Table of mean nearest-neighbour distance and density for crystals that contain nickel

The table below lists the mean nearest-neighbour distance and density of 8 crystals that contain nickel, calculated with SevenNet-l3i5 in SevenNet. The mean atomic mass in the table is not a calculated result. It follows directly from the formula.

```
crystal      structure  mean nearest-neighbour distance (Å)  density (g/cm³)  mean atomic mass (u)
CoNi2Si6         P-3m1                               2.3100            4.851                    38
Ba3SrNi4O8        Imm2                               2.1120            5.755                    54
CoNiSi2         Pmc2_1                               2.2866            6.024                    43
Al8Ni5Cu2Ir       Cmmm                               2.5124            6.840                    52
CoNi2Cu           P2/m                               2.4698            8.947                    60
Ni3Cu2          I4/mmm                               2.4914            9.063                    61
Ta2Al3Ni      P6_3/mmc                               2.5921            9.393                    84
NiIr              R-3m                               2.5928           16.165                   125
```

Crystals with a higher density mostly have a higher mean atomic mass as well. CoNiSi2 and Ba3SrNi4O8 go against this: CoNiSi2 has a density of 6.024 g/cm³ and Ba3SrNi4O8 one of 5.755 g/cm³, but the mean atomic mass is 43 u for CoNiSi2 and 54 u for Ba3SrNi4O8, so that of CoNiSi2 is lower.

The atoms in Ba3SrNi4O8 are spread over more space than those in CoNiSi2, with 15.552 Å³ per atom against 11.976 Å³. That is why Ba3SrNi4O8 ends up less dense despite its heavier atoms, since density is mean atomic mass over volume per atom. The highest density belongs to NiIr, and the lowest to CoNi2Si6.